Computed density of states near the Fermi level and work function of films with (0001) faces

For 17 films with (0001) faces, the density of states near the Fermi level and work function given here come from LDA calculations run in Quantum ESPRESSO 7.5. Structures used here come from an earlier relaxation with PBEsol.

```
crystal          crystal structure                     film  DOS within 0.2 eV of the Fermi level (states/eV per atom)  work function (eV)
Pt2Sn3(0001)              P6_3/mmc                   19.5 Å                                                      0.403                4.23
Ru(0001)                         –  13 Å, Ru at the surface                                                      0.969                5.38
Zr3Hf3Al2(0001)                  –  10 Å, Hf at the surface                                                      1.454                4.39
NbVSi4(0001)                     –   8 Å, Nb at the surface                                                      0.771                3.95
Cu(0001)                         –  10 Å, Cu at the surface                                                      0.355                5.19
VCrSi4(0001)                     –   8 Å, Cr at the surface                                                      0.730                4.70
Cu3Au2(0001)                     –  10 Å, Au at the surface                                                      0.306                5.30
Co2Ni(0001)              CdI2 type                   12.0 Å                                                      1.187                5.52
Zr3Al(0001)                      –  10 Å, Zr at the surface                                                      1.518                4.24
PtRu2(0001)                      –  13 Å, Pt at the surface                                                      0.948                5.83
NbSi2(0001)                 P6_222                    8.8 Å                                                      0.771                4.25
HfTi3(0001)                      –   9 Å, Hf at the surface                                                      1.571                4.59
Mg3Au(0001)                      –   8 Å, Mg at the surface                                                      0.386                3.46
TaMo4(0001)                      –  14 Å, Mo at the surface                                                      0.730                4.27
Mg(0001)                      R-3m                   20.8 Å                                                      0.427                3.80
Ba5Pb9Sb6(0001)                  –  14 Å, Sb at the surface                                                      0.607                3.65
Mg2AuHg(0001)                    –   8 Å, Hg at the surface                                                      0.395                4.53
```

Among these crystals, the highest density of states near the Fermi level belongs to HfTi3(0001) and the lowest density of states near the Fermi level to Cu3Au2(0001). Knowing the density of states near the Fermi level of a crystal here says little about its work function. For the 3 crystals that contain gold, the mean density of states near the Fermi level comes to 0.362 states/eV per atom, while the other crystals give 0.889 states/eV per atom.